Here you find 9 crystals that contain phosphorus with their elastic constant C44, effective hole mass and minimum optical phonon frequency, each calculated with PBEsol in VASP 6.6.1.

```
crystal     structure  C44 (GPa)  hole mass (mₑ)  min. optical phonon at Γ (cm⁻¹)
LuPO4        I4_1/amd      81.56            2.98                              112
BaLi4P2      I4_1/amd       4.83            2.69                               32
MgP2O6       P4_2/mnm     168.90            1.63                              125
Al3CuP2Se2      P-4m2      45.36            0.51                               58
Al2Ga2InP5        R3m      39.10            0.30                               47
Al5Sb2P3        I-4m2      46.28            0.26                               54
Al4SbAsP2       P-42m      49.41            0.25                               82
Al3Ga2As4P      I-4m2      53.97            0.19                               60
Ga5As2P3          R3m      43.40            0.16                               52
```

The elastic constant C44 ranges from 4.83 GPa for BaLi4P2 up to 168.90 GPa for MgP2O6. In general, a higher elastic constant C44 goes with a higher minimum optical phonon frequency in this table. Compare Al5Sb2P3 and Al3CuP2Se2: the elastic constant C44 is 46.28 GPa for Al5Sb2P3 and 45.36 GPa for Al3CuP2Se2, while the minimum optical phonon frequency is 54 cm⁻¹ and 58 cm⁻¹. So Al5Sb2P3 has the higher elastic constant C44 but a lower minimum optical phonon frequency.